# Calculated band gaps for crystals that contain oxygen

Here we have 9 crystals that contain oxygen, and the table gives their band gaps as we calculate them with r2SCANh in VASP. The geometry comes from another method: we relax each crystal structure with r2SCAN before computing anything else. The mean atomic mass in the table doesn't come from the calculations. We get it straight from the formula.

```
crystal	structure	mean atomic mass (u)	band gap (eV)
Na2ScPCO7	P2_1/m	20.49	6.083
HfO2	Pca2_1	70.16	5.784
Sr2ScNbO6	I4/m	40.91	4.341
SnO2	P6_222	50.24	3.518
BaO	rock salt	76.66	3.135
NbVO5	Cc	31.98	3.112
MgCo2O4	Pmmn	29.45	2.882
AgPO3	R-3	37.37	2.511
MgCdO2	Pmmn	42.18	2.409
```

Of all these crystals, MgCdO2 shows the smallest band gap at 2.409 eV, while Na2ScPCO7 reaches 6.083 eV, the largest band gap here. Sorting by band gap doesn't sort the crystals by mean atomic mass in any clear way.